### Calculated minimum optical phonon frequency, density and shear modulus of crystals that contain rhodium

The table below lists the calculated minimum optical phonon frequency, density and shear modulus of 6 crystals that contain rhodium, obtained with MACE-MPA-0 in MACE 0.3.16.

```
crystal      structure  min. optical phonon at Γ (cm⁻¹)  density (g/cm³)  shear modulus (GPa)
Ta3RhO8           P2/m                               54              8.9                48.06
Cu2PtRh          I-4m2                              117             13.0                61.66
Ni2Rh3            C2/m                              119             10.8               107.04
Al4Rh             R-3m                               75              4.5                39.71
Co4AgRh            P-6                              117              9.6                58.68
Ta2Co3RhRu2       C2/m                               41             12.8               110.97
```

If the rows are compared pairwise, the one with the higher shear modulus usually also has the higher density. Compare Ni2Rh3 with Cu2PtRh. With 107.04 GPa against 61.66 GPa, Ni2Rh3 has the higher shear modulus, and still its density is lower: 10.8 g/cm³ against 13.0 g/cm³. The shear modulus ranges from 39.71 GPa for Al4Rh up to 110.97 GPa for Ta2Co3RhRu2.